Using SIESTA and LDA, the density, mean nearest-neighbour distance and band gap were calculated for 11 crystals that contain magnesium, as listed in the table below. Unlike the other columns, the mean atomic mass is not computed but simply read off from the formula.

```
crystal                 density (g/cm³)  mean atomic mass (u)  mean nearest-neighbour distance (Å)  band gap (eV)
Mg2Al3GaO8 (R-3m)                  4.05                  23.4                               1.9204            4.6
MgZnO2 (I-42d)                     4.37                  30.4                               1.9579            2.2
MgZrO3 (R-3)                       4.81                  32.7                               2.0282            4.5
Mg4SiGe (P4/mmm)                   2.61                  33.0                               2.7318            0.1
CaMg14Ta (P-6m2)                   2.69                  35.1                               3.0146            0.0
Mg3HgO4 (Cm)                       5.45                  42.2                               1.9875            0.7
MgZn2In2O6 (R3m)                   5.85                  43.7                               1.9887            0.6
Mg2CdWO6 (Imm2)                    5.06                  44.1                               1.9191            1.8
Sr2MgCu2Bi2O8 (I4/mmm)             7.38                  58.2                               2.1295            0.0
MgCdSe2 (P-3m1)                    5.79                  73.7                               2.7563            0.7
MgIn4CdTe8 (F-43m)                 5.98                 115.5                               2.8406            0.0
```

Crystals with a higher density mostly have a higher mean atomic mass as well. It does not hold for Mg2Al3GaO8 and Mg4SiGe. Here the crystal with the higher density, Mg2Al3GaO8 (4.05 g/cm³ against 2.61 g/cm³), is also the one whose mean atomic mass is lower (23.4 u against 33.0 u). Mg4SiGe is the less dense of the two even though its atoms are heavier. The reason is that they take up more room: 21.0 Å³ per atom against 9.6 Å³ for Mg2Al3GaO8. Since density is mean atomic mass over volume per atom, the extra volume more than offsets the extra mass. The same break in the trend shows up for MgZnO2 and CaMg14Ta. Although MgZnO2 has the higher density of the two (4.37 g/cm³ versus 2.69 g/cm³), its mean atomic mass (30.4 u) is lower than that of CaMg14Ta (35.1 u). The atoms in CaMg14Ta are spread over more space than those in MgZnO2, with 21.6 Å³ per atom against 11.6 Å³. That is why CaMg14Ta ends up less dense despite its heavier atoms, since density is mean atomic mass over volume per atom. The highest density belongs to Sr2MgCu2Bi2O8, and the lowest to Mg4SiGe.